Mean nearest-neighbour distance, density and Poisson's ratio in a set of crystals that contain selenium

Here we have calculated the mean nearest-neighbour distance, density and Poisson's ratio for 7 crystals that contain selenium, using PET-MAD-S 1.6+D3(BJ) as the method and UPET as the program, and collected the results in a table. The mean atomic mass is listed only for comparison, since it can be found from the formula without any calculation.

\begin{tabular}{lrrrrr}
\hline
crystal & structure & mean nearest-neighbour distance (Å) & mean atomic mass (u) & density (g/cm³) & Poisson's ratio \\
\hline
Al2SeS & R3m & 2.38 & 41.25 & 2.943 & 0.2581 \\
Al4TeSe2S & P3m1 & 2.47 & 53.19 & 3.475 & 0.2496 \\
ZrSn3Se7S & Cm & 2.66 & 86.02 & 5.558 & 0.2681 \\
ZrHf3Te3Se5 & Pm & 2.72 & 117.03 & 7.172 & 0.2203 \\
Pt2SnSe4S2 & C2 & 2.47 & 98.76 & 7.323 & 0.2704 \\
Bi4Te5Se & R3m & 3.05 & 155.29 & 7.614 & 0.2721 \\
Hg4Se3S & Cm & 2.46 & 133.92 & 8.317 & 0.2993 \\
\hline
\end{tabular}

There is a clear trend between the density and the Poisson's ratio. On the whole, the crystals with a higher density also show a higher Poisson's ratio. We should not expect the rule to hold for every pair. For ZrHf3Te3Se5 and Al2SeS, the density values are 7.172 g/cm³ and 2.943 g/cm³, so ZrHf3Te3Se5 has the higher one, but the Poisson's ratio values are 0.2203 and 0.2581, and the Poisson's ratio of ZrHf3Te3Se5 is lower.